Computed band gaps of selected crystals of space group Cm

This file covers 6 crystals of space group Cm. Their band gaps are results of calculations with LDA+SOC in GPAW 26.7.0, not measured values. All calculations start from structures previously relaxed with PBEsol. The column of mean atomic mass is computed from composition, not from the calculations.

\begin{tabular}{lrr}
\hline
crystal & band gap (eV) & mean atomic mass (u) \\
\hline
AlIn3As2P2 & 0.37 & 73 \\
AlGa3As2P2 & 1.08 & 56 \\
Al2GaAsP2 & 1.32 & 43 \\
Al2GaSbP2 & 0.71 & 51 \\
Al3As2P & 1.23 & 44 \\
AlB3As2P2 & 0.00 & 34 \\
\hline
\end{tabular}

The values of the band gap and of the mean atomic mass appear unrelated across these crystals. Averaged over the 3 crystals that contain gallium, the band gap is 1.04 eV, while the remaining crystals average 0.53 eV. Al2GaAsP2 shows the largest band gap in the set, 1.32 eV, while AlB3As2P2 shows the smallest, 0.00 eV.